The table lists work function and mean nearest-neighbour distance for 10 films with (11-20) faces that contain germanium. We compute all values with PBE in GPAW 26.7.0.

| crystal | crystal structure | film | work function (eV) | mean nearest-neighbour distance (Å) |
|---|---|---|---|---|
| Si6GeC(11-20) | P3m1 | 5.5 Å | 4.98 | 2.186 |
| SiGe2C(11-20) | P3m1 | 5.4 Å | 4.97 | 2.083 |
| GeSiC2(11-20) | R3m | 4.8 Å | 4.94 | 1.677 |
| RhGe(11-20) | wurtzite | 3.7 Å | 4.77 | 2.461 |
| MnNiGe(11-20) | P6_3/mmc | 4.1 Å | 4.58 | 2.517 |
| SiGe2Pb(11-20) | R3m | 8.5 Å | 4.53 | 2.516 |
| Ti3Pt3SiGe2(11-20) | P3m1 | 6.3 Å | 4.26 | 2.513 |
| NaSrGe4(11-20) | – | 8 Å, Na at the surface | 4.06 | 2.826 |
| LaAl2Ge2(11-20) | P-3m1 | 6.5 Å | 3.63 | 2.663 |
| SrGe2(11-20) | – | 8 Å, Sr at the surface | 3.56 | 2.798 |

For the work function, Si6GeC(11-20) leads the table with 4.98 eV, and SrGe2(11-20) comes last with 3.56 eV. We see a general tendency for a larger work function to go with a smaller mean nearest-neighbour distance.

Si6GeC(11-20) and GeSiC2(11-20) do not fit the tendency. With the larger work function (4.98 eV against 4.94 eV), Si6GeC(11-20) still has the larger mean nearest-neighbour distance (2.186 Å against 1.677 Å). The 3 crystals that contain carbon have a mean work function of 4.96 eV. The others average 4.20 eV. A close match in work function (4.98 eV for Si6GeC(11-20), 4.94 eV for GeSiC2(11-20)) goes with a clear difference in mean nearest-neighbour distance (2.186 Å against 1.677 Å).